Maximum gap near the Fermi level and maximum atomic spin moment of indium-doped crystals

This table collects maximum gap near the Fermi level and maximum atomic spin moment for 8 indium-doped crystals, each calculated with r2SCAN+rVV10 in the unnamed plane-wave code. The calculations start from structures already relaxed with r2SCAN.

\begin{tabular}{lrrrr}
\hline
crystal & crystal structure & defect & max. gap near the Fermi level (eV) & max. spin moment of an atom (μB) \\
\hline
CaV2O5 & Pmmn & In-doped, cell of 32 atoms & 0.78 & 0.8 \\
ZrTiPb2O6 & P4mm & In-doped, cell of 30 atoms & 0.86 & 0.2 \\
BaNi2As2O8 & R-3 & In-doped, cell of 52 atoms & 2.30 & 1.7 \\
Sr3Ti2O7 & I4/mmm & In-doped, cell of 48 atoms & 2.31 & 0.1 \\
MgZnSiO4 & Imma & In-doped, cell of 56 atoms & 3.21 & 0.1 \\
MgTi2O5 & Cmcm & In-doped, cell of 48 atoms & 3.23 & 0.1 \\
Sr4SnO6 & R-3c & In-doped, cell of 44 atoms & 3.60 & 0.1 \\
ZrHf3O8 & P-42m & In-doped, cell of 48 atoms & 4.86 & 0.0 \\
\hline
\end{tabular}

Crystals with a larger maximum atomic spin moment mostly have a smaller maximum gap near the Fermi level. In-doped BaNi2As2O8 and In-doped CaV2O5 go against this: In-doped BaNi2As2O8 has the larger maximum atomic spin moment of the two (1.7 μB against 0.8 μB), yet its maximum gap near the Fermi level is larger, 2.30 eV against 0.78 eV. The largest maximum atomic spin moment in the table belongs to In-doped BaNi2As2O8, at 1.7 μB, and the smallest to In-doped ZrHf3O8, at 0.0 μB.